Table of volume per atom, density and net spin moment per atom for crystals that contain indium

I used the unnamed code with PBEsol to calculate the volume per atom, density and net spin moment per atom of 6 crystals that contain indium. The table collects the results. The column with the mean atomic mass is taken from the formula, not from the calculations.

| crystal | structure | volume per atom (Å³) | density (g/cm³) | mean atomic mass (u) | net moment per atom (μB) |
|---|---|---|---|---|---|
| Eu6ZnIn | P-6m2 | 30.05 | 7.544 | 136.5 | 5.54 |
| MnInCu4 | P6_3mc | 13.38 | 8.769 | 70.7 | 0.70 |
| InFe3Co4 | Pmmm | 11.94 | 9.006 | 64.8 | 1.79 |
| MnInNi2 | Heusler | 13.21 | 9.023 | 71.8 | 1.03 |
| InNi3 | Cu3Au type | 12.49 | 9.672 | 72.7 | 0.17 |
| In2Co3Cu3Bi2 | Pmm2 | 16.77 | 10.050 | 101.5 | 0.25 |

In most pairs of crystals, the one with the larger net spin moment per atom has the lower density. I note InFe3Co4 and MnInCu4 as one departure from the rule. The net spin moment per atom of InFe3Co4 (1.79 μB) is larger than that of MnInCu4 (0.70 μB), and still its density, 9.006 g/cm³, is higher than 8.769 g/cm³.